The following table gathers 17 sheets that contain bromine, together with their electron affinity, band gap and ionisation energy as calculated at the rev-vdW-DF2 level in Quantum ESPRESSO.

| crystal | form | electron affinity (eV) | band gap (eV) | ionisation energy (eV) |
|---|---|---|---|---|
| La2GeBr2 | 3 layers | 4.5 | 0.4 | 4.873 |
| WBr2O2 | single layer | 6.3 | 0.7 | 6.919 |
| GePbPBr | single layer | 4.6 | 0.8 | 5.401 |
| WMoBr4O4 | 2 layers | 6.0 | 0.9 | 6.938 |
| Ge2BrN | 2 layers | 4.6 | 1.0 | 5.577 |
| Ge2PBr | 2 layers | 4.5 | 1.2 | 5.696 |
| GaSBr | 2 layers | 5.2 | 1.3 | 6.564 |
| SnPbBr4 | single layer | 4.4 | 2.2 | 6.675 |
| Al2InTlBr8 | single layer | 3.9 | 2.4 | 6.241 |
| PbBr2 | 4 layers | 4.5 | 2.4 | 6.978 |
| InBr | single layer | 2.7 | 2.5 | 5.224 |
| AlTlBr4 | 2 layers | 4.1 | 2.6 | 6.665 |
| CdPbBr4 | 2 layers | 4.3 | 2.7 | 6.949 |
| PbBrF | 2 layers | 4.5 | 2.7 | 7.244 |
| InBr3 | single layer | 4.6 | 2.8 | 7.422 |
| CdBr2 | parallel, Br over Br | 4.4 | 3.0 | 7.348 |
| Cd3Br4Cl2 | 2 layers | 4.5 | 3.0 | 7.485 |

With ionisation energies of 6.564 eV and 6.665 eV, GaSBr and AlTlBr4 are practically alike in this respect, but their band gaps of 1.3 eV and 2.6 eV are clearly apart. As a rule, though not without exceptions, the crystals whose ionisation energy is higher are also those whose band gap is larger. You can see an exception in WBr2O2 and InBr: WBr2O2 has the higher ionisation energy of the two, 6.919 eV compared with 5.224 eV, and still its band gap (0.7 eV) is smaller than that of InBr (2.5 eV). For the 4 crystals in the table that contain germanium, the band gap averages 0.8 eV. The other crystals have a mean band gap of 2.2 eV.